The table below lists the density and volume per atom of 10 crystals that contain nitrogen, which I calculated with PBE in VASP. The mean atomic mass in the table is not a result of the calculations but follows directly from the chemical formula.

| crystal | structure | density (g/cm³) | mean atomic mass (u) | volume per atom (Å³) |
|---|---|---|---|---|
| MgSi4N | P6/mmm | 1.6 | 25.11 | 26.3 |
| Na4N | Im-3m | 1.6 | 21.19 | 22.1 |
| Li3GeN | Pm-3m | 1.7 | 21.49 | 20.6 |
| Al4N3 | P3m1 | 3.0 | 21.42 | 11.8 |
| Zn3PbN | Pm-3m | 4.8 | 83.47 | 28.9 |
| Ga3As2N | P-3m1 | 6.4 | 62.17 | 16.2 |
| GdN | WC type | 9.2 | 85.63 | 15.5 |
| Ta3AlN4 | P4/mmm | 12.5 | 78.23 | 10.4 |
| HfN | P-3m1 | 13.7 | 96.25 | 11.7 |
| MgPt3N | Pm-3m | 14.0 | 124.71 | 14.8 |

Of the crystals in the table, Zn3PbN has the largest volume per atom (28.9 Å³) and Ta3AlN4 the smallest (10.4 Å³). As a rule, though with some exceptions, I find a lower density for crystals whose volume per atom is larger. The tendency does not hold for Zn3PbN and Na4N. The volume per atom of Zn3PbN is larger (28.9 Å³, against 22.1 Å³ for Na4N). Its density is higher (4.8 g/cm³, against 1.6 g/cm³). Density is the mean atomic mass divided by the volume per atom. For Zn3PbN the mean atomic mass is 83.47 u and for Na4N it is 21.19 u, so Zn3PbN ends up denser even though each of its atoms takes up more room. The volume per atom of Al4N3 (11.8 Å³) is close to that of HfN (11.7 Å³), whereas the density is 3.0 g/cm³ for Al4N3 and 13.7 g/cm³ for HfN.

Volumes obtained with PBE are usually slightly larger than measured ones, so the densities here are likely slightly too low.